**Surface energy, minimum direct gap and electron affinity for a set of films with (001) faces**

Listed below are the surface energy, minimum direct gap and electron affinity of 11 films with (001) faces, as calculated with r2SCAN+rVV10 in the unnamed code.

| crystal | crystal structure | film | surface energy (J/m²) | minimum direct gap (eV) | electron affinity (eV) |
|---|---|---|---|---|---|
| ZnMoO4(001) | P2/c | 4.9 Å | 0.8 | 3.67 | 4.5 |
| MgO(001) | rock salt | 12.6 Å | 1.3 | 4.24 | 1.2 |
| PbS(001) | rock salt | 18.1 Å | 0.3 | 1.39 | 3.2 |
| ZrSiO4(001) | I4_1/a | 10.5 Å | 1.4 | 4.67 | 3.2 |
| MoPbO4(001) | I4_1/a | 12.0 Å | 0.5 | 2.91 | 4.4 |
| SrGeF6(001) | Fm-3m | 12.6 Å | 0.4 | 6.84 | 2.4 |
| NaMgF3(001) | Pnma | 5.4 Å | 0.8 | 6.50 | 1.7 |
| TaInO4(001) | P2/c | 7.8 Å | 1.8 | 3.21 | 3.7 |
| CdO(001) | P4_2/mnm | 3.6 Å | 1.1 | 1.63 | 4.7 |
| TiO2(001) | I4_1/amd | 16.7 Å | 1.5 | 2.13 | 4.7 |
| BaMoO4(001) | I4_1/a | 9.5 Å | 0.6 | 4.40 | 2.8 |

As a tendency, electron affinity drops as minimum direct gap grows. Entries with a larger minimum direct gap generally show a smaller electron affinity. For ZnMoO4(001) and PbS(001) the tendency is reversed: minimum direct gap 3.67 eV against 1.39 eV, electron affinity 4.5 eV against 3.2 eV, so ZnMoO4(001) has the larger minimum direct gap but the larger electron affinity. ZrSiO4(001) and MgO(001) form a further exception. The minimum direct gap of ZrSiO4(001), 4.67 eV, is larger than the 4.24 eV of MgO(001), whereas the electron affinity of ZrSiO4(001), 3.2 eV, is larger than the 1.2 eV of MgO(001). At the top end of the minimum direct gap range stands SrGeF6(001) with 6.84 eV. The bottom end is PbS(001) with 1.39 eV. Of the entries, 8 contain oxygen. Their mean minimum direct gap is 3.36 eV, while the remaining crystals average 4.91 eV.